### Transverse speed of sound and elastic constant C11 for a set of crystals that contain hafnium

The table lists transverse speed of sound and elastic constant C11 for 9 crystals that contain hafnium, calculated with PET-MAD-S 1.6+D3(BJ) in UPET 0.3.1.

| crystal | transverse speed of sound (km/s) | C11 (GPa) |
|---|---|---|
| HfSi4GeN8 (F-43m) | 4.850 | 378 |
| SrHfO3 (cubic perovskite) | 3.788 | 372 |
| HfSnO4 (P-42_1m) | 3.589 | 277 |
| Hf3Si3N8 (R3) | 3.352 | 260 |
| HfSiSe (P4/nmm) | 2.895 | 228 |
| HfNF (half-Heusler) | 2.756 | 483 |
| LiHfAlPd (F-43m) | 2.728 | 175 |
| Hf3Si3N8 (P-6) | 2.685 | 199 |
| HfTiS4 (I-4) | 1.490 | 25 |

The data show a tendency for elastic constant C11 to increase with transverse speed of sound: entries with a higher transverse speed of sound mostly have a higher elastic constant C11. HfSnO4 and HfNF do not follow this tendency. HfSnO4 has the higher transverse speed of sound (3.589 km/s against 2.756 km/s), but its elastic constant C11 is lower (277 GPa against 483 GPa). HfNF and LiHfAlPd are nearly matched in transverse speed of sound, at 2.756 km/s and 2.728 km/s. Their elastic constant C11 values, 483 GPa and 175 GPa, are not.